### Calculated work function and density of states near the Fermi level of films with (100) faces

The values below are calculated, not measured. They give the work function and density of states near the Fermi level of 19 films with (100) faces, from LDA runs in SIESTA. The atomic positions and cells had been relaxed with r2SCAN before these runs.

```
crystal,crystal structure,film,work function (eV),DOS within 0.2 eV of the Fermi level (states/eV per atom)
Hf2Al3(100),Fdd2,9.5 Å,3.9,0.728
IrRu3(100),Imm2,5.4 Å,4.6,1.475
Ta4W(100),I4/m,7.3 Å,3.9,0.989
CoNiSi2(100),P2_1,8.8 Å,5.1,0.656
Ba2IrO4(100),I4/mmm,4.0 Å,2.5,0.650
Zn3Ru(100),I4/mmm,9.3 Å,4.3,0.684
ZnAl4Ni(100),I422,12.1 Å,4.2,0.436
TiTaSi4(100),C2/m,20.4 Å,4.4,0.535
Hf2Si(100),I4/mcm,9.8 Å,2.8,0.688
TaW2Mo2(100),C2/m,12.9 Å,4.1,0.700
NiSi(100),Pmmn,8.8 Å,4.8,0.402
Zr5HfAgAu2(100),Fmm2,4.6 Å,3.5,1.435
SrAl4(100),I4/mmm,13.2 Å,3.4,0.311
SrAuSi3(100),I4mm,6.6 Å,3.9,0.488
IrW(100),Pmma,8.9 Å,4.9,0.797
Ti2In5(100),P4/mbm,5.0 Å,3.9,1.364
HfSi(100),Pnma,6.8 Å,2.8,0.459
Ta8Pd(100),I4/mmm,14.4 Å,3.5,0.994
GaIn2Te3(100),C2/m,6.4 Å,4.8,0.436
```

IrRu3(100) has the highest density of states near the Fermi level in the table, 1.475 states/eV per atom. SrAl4(100) has the lowest, 0.311 states/eV per atom. In this table, the density of states near the Fermi level and the work function show no clear relation. Compare Zn3Ru(100) with Hf2Si(100). Their density of states near the Fermi level is close, 0.684 states/eV per atom and 0.688 states/eV per atom. But the work function is 4.3 eV for Zn3Ru(100) and 2.8 eV for Hf2Si(100).